Formation energy, density and volume per atom of crystals of space group Amm2 that contain silicon

For 9 crystals of space group Amm2 that contain silicon, formation energy, density and volume per atom were calculated with PBE using VASP 6.6.1 and are tabulated below. The mean atomic mass column comes from the formula alone.

```
crystal      formation energy (eV/atom)  mean atomic mass (u)  density (g/cm³)  volume per atom (Å³)
ZrTa3Si8                         -0.359                 71.56            7.661                15.511
TiNbSi4                          -0.487                 42.19            4.775                14.671
HfTi4Nb5Si6                      -0.713                 62.69            6.540                15.917
TiVSi4                           -0.420                 35.19            4.259                13.721
Si4GeC3                           0.197                 27.63            3.589                12.781
TiTaSi4                          -0.418                 56.86            6.434                14.674
HfTi3Si8                         -0.554                 45.56            5.082                14.887
Y2Al2SiGe                        -0.657                 55.42            4.581                20.087
HfTa6NbSi8                       -0.294                 98.86           10.085                16.278
```

In most cases a crystal with a higher density also has a higher mean atomic mass. The trend does not hold for TiNbSi4 and Y2Al2SiGe. TiNbSi4 has the higher density, 4.775 g/cm³ against 4.581 g/cm³, but its mean atomic mass is lower, 42.19 u against 55.42 u.

More room per atom makes Y2Al2SiGe less dense than TiNbSi4, although its atoms are heavier. The volumes per atom are 20.087 Å³ and 14.671 Å³. The 3 crystals that contain tantalum have a mean density of 8.060 g/cm³, the others one of 4.804 g/cm³. Of all entries, HfTa6NbSi8 has the highest density and Si4GeC3 the lowest density, at 10.085 g/cm³ and 3.589 g/cm³. With only one element changing down its group, the density increases throughout: TiVSi4 4.259 g/cm³, TiNbSi4 4.775 g/cm³, TiTaSi4 6.434 g/cm³.